**Results for iridium-doped crystals: change in volume per atom, distance to the site's neighbours and substitution energy**

For 8 iridium-doped crystals, the following table gives the change in volume per atom, distance to the site's neighbours and substitution energy as calculated with SevenNet-0 in SevenNet 0.13.0.

```
crystal  crystal structure                      defect  change in volume (%)  mean distance to neighbours (Å)  substitution energy (eV)
CdS            zinc blende  Ir-doped, cell of 32 atoms                −1.324                           2.3407                     2.081
BaPtSi3               I4mm  Ir-doped, cell of 25 atoms                −0.212                           2.4498                     0.323
Al2Pt         antifluorite  Ir-doped, cell of 24 atoms                −0.009                           2.5510                     0.553
Os                     hcp  Ir-doped, cell of 36 atoms                 0.104                           2.7626                    −0.011
Ru                     hcp  Ir-doped, cell of 36 atoms                 0.186                           2.7255                    −0.049
RuO2              P4_2/mnm  Ir-doped, cell of 24 atoms                 0.294                           1.9999                     0.615
TiCo2          cubic Laves  Ir-doped, cell of 24 atoms                 1.836                           2.4367                    −0.483
FeAs2                 Pnnm  Ir-doped, cell of 24 atoms                 2.731                           2.5097                    −0.396
```

The change in volume per atom is largest for Ir-doped FeAs2, at 2.731 %, and smallest for Ir-doped CdS, at −1.324 %. The table shows a general tendency for the substitution energy to decrease as the change in volume per atom increases, although not in every case. Ir-doped RuO2 and Ir-doped BaPtSi3 go against this tendency: Ir-doped RuO2 has the larger change in volume per atom (0.294 % against −0.212 %), yet its substitution energy is higher (0.615 eV against 0.323 eV). The energies given are for neutral defects whose atoms are exchanged with the pure elements.